Computed density of states near the Fermi level and work function for films that contain aluminium

We calculated the density of states near the Fermi level and work function of 6 films that contain aluminium with optB88-vdW, using SIESTA, and collected the results in the table. Before these calculations, the structures had been relaxed with a different method, PBE.

```
crystal        crystal structure   film  DOS within 0.2 eV of the Fermi level (states/eV per atom)  work function (eV)
AlGeAsSe(110)             P4/mmm  8.2 Å                                                       0.26                4.19
AlNiAg(110)                 I4mm  8.5 Å                                                       0.45                4.65
MnAl2Cu(110)              P4/mmm  6.0 Å                                                       0.52                4.53
AlNi2As(010)              Pmc2_1  5.7 Å                                                       0.62                4.74
MnCrAlSb(001)               P2_1  5.0 Å                                                       0.88                4.16
Al2CoRh(110)              P4/mmm  4.2 Å                                                       1.01                4.63
```

In this table, density of states near the Fermi level and work function show no clear relation. The largest work function in the table belongs to AlNi2As(010) (4.74 eV), the smallest to MnCrAlSb(001) (4.16 eV).